### Computed minimum direct gaps of crystals of space group P-6m2 that contain chlorine

We compute the minimum direct gaps of 10 crystals of space group P-6m2 that contain chlorine with HSE06@PBE, using GPAW, and collect the results in the table. The structures come from a prior relaxation with PBE. The column for mean atomic mass follows directly from each formula and involves no calculation of the crystal.

| crystal | mean atomic mass (u) | minimum direct gap (eV) |
|---|---|---|
| Be2InN2Cl | 32.72 | 2.018 |
| CsRbMg2Cl6 | 47.97 | 6.320 |
| K3ICl2 | 52.52 | 4.285 |
| Rb3BrCl2 | 67.87 | 5.352 |
| In3ICl2 | 90.38 | 1.653 |
| Cs3BrCl2 | 91.59 | 5.482 |
| CsBa2AsCl2 | 92.23 | 1.677 |
| Cs6IClO2 | 99.18 | 3.122 |
| Cs3ICl2 | 99.42 | 4.607 |
| Tl3ICl2 | 135.16 | 2.659 |

Sorting by the mean atomic mass leaves the minimum direct gap without any clear pattern.